Computed distance to the site's neighbours, change in volume per atom and maximum gap near the Fermi level across point defects in crystals that contain aluminium

Each of the 20 point defects in crystals that contain aluminium in the table was calculated with r2SCAN in VASP 6.6.1, and the columns give the resulting distance to the site's neighbours, change in volume per atom and maximum gap near the Fermi level.

| crystal | crystal structure | defect | mean distance to neighbours (Å) | change in volume (%) | max. gap near the Fermi level (eV) |
|---|---|---|---|---|---|
| Al2GaInSb4 | Cm | 12.5% Te | 2.84 | 1.99 | 0.677 |
| Al8Sb3As2P3 | P3m1 | Sn-doped, cell of 48 atoms | 2.61 | 0.97 | 0.602 |
| Al3In2As3P2 | R3m | S-doped, cell of 30 atoms | 2.50 | −0.01 | 0.803 |
| AlGa3Sb4 | P3m1 | Ge-doped, cell of 32 atoms | 2.47 | −1.49 | 0.421 |
| Al2BP3 | P3m1 | Cd-doped, cell of 24 atoms | 2.47 | 1.18 | 0.841 |
| Al4Bi2O9 | Pbam | Se-doped, cell of 30 atoms | 2.46 | 5.58 | 2.343 |
| Sc5AlN6 | C2/m | Se-doped, cell of 24 atoms | 2.46 | 6.01 | 0.573 |
| Al3AsP2 | Imm2 | 20% S | 2.44 | −1.35 | 1.861 |
| AlGa3SbAs3 | Pmm2 | Si-doped, cell of 32 atoms | 2.41 | −0.17 | 0.575 |
| Al4GaP5 | Imm2 | Ge-doped, cell of 30 atoms | 2.40 | 0.07 | 1.834 |
| AlBP2 | P3m1 | Si-doped, cell of 36 atoms | 2.34 | 2.38 | 0.460 |
| GaAl3N4 | P-43m | Se-doped, cell of 32 atoms | 2.34 | 5.21 | 2.367 |
| Sc2Al2In3N7 | R3m | 4.76% O | 2.29 | 0.32 | 2.028 |
| ScAlInN3 | P3m1 | Hg-doped, cell of 36 atoms | 2.25 | 0.53 | 0.949 |
| Al2InN3 | P3m1 | 6.25% Pb | 2.20 | 2.76 | 0.720 |
| Al5Ga3N8 | Pm | Sn-doped, cell of 32 atoms | 2.14 | 3.50 | 3.008 |
| GaAlN2 | P3m1 | Sn-doped, cell of 36 atoms | 2.12 | 2.72 | 2.813 |
| Al2GaN3 | C222 | C-doped, cell of 24 atoms | 1.97 | 1.27 | 3.038 |
| Al3B5N8 | Cm | Ge-doped, cell of 32 atoms | 1.88 | 0.61 | 1.867 |
| AlGaIn2N4 | I-4 | Si-doped, cell of 32 atoms | 1.78 | −0.79 | 1.431 |

The change in volume per atom ranges from −1.49 % for Ge-doped AlGa3Sb4 to 6.01 % for Se-doped Sc5AlN6. The change in volume per atom does not follow the maximum gap near the Fermi level in any clear way here. Almost the same maximum gap near the Fermi level (0.573 eV for Se-doped Sc5AlN6, 0.575 eV for Si-doped AlGa3SbAs3) goes with a clearly different change in volume per atom (6.01 % against −0.17 %).